## Calculated Debye temperature, longitudinal speed of sound and minimum optical phonon frequency of crystals of space group I4_1md

Listed below are 13 crystals of space group I4_1md together with their Debye temperature, longitudinal speed of sound and minimum optical phonon frequency. All values were calculated with PET-OMat-S using UPET.

| crystal | elastic Debye temperature (K) | longitudinal speed of sound (km/s) | min. optical phonon at Γ (cm⁻¹) |
|---|---|---|---|
| TaAs | 356 | 4.99 | 122 |
| TiWN | 393 | 5.54 | 109 |
| TiMoC | 403 | 6.34 | 147 |
| NbAs | 422 | 5.95 | 144 |
| B2TeS2 | 467 | 5.97 | 63 |
| TiMoN | 473 | 6.58 | 122 |
| MoSnO4 | 497 | 6.83 | 124 |
| WMoC | 499 | 6.12 | 95 |
| TaNbO4 | 532 | 6.99 | 77 |
| ScTaO4 | 536 | 6.89 | 90 |
| NbP | 536 | 7.12 | 178 |
| TiNbO4 | 597 | 7.89 | 117 |
| NbN | 746 | 8.55 | 202 |

In this table, longitudinal speed of sound and minimum optical phonon frequency do not appear to be related in any clear way.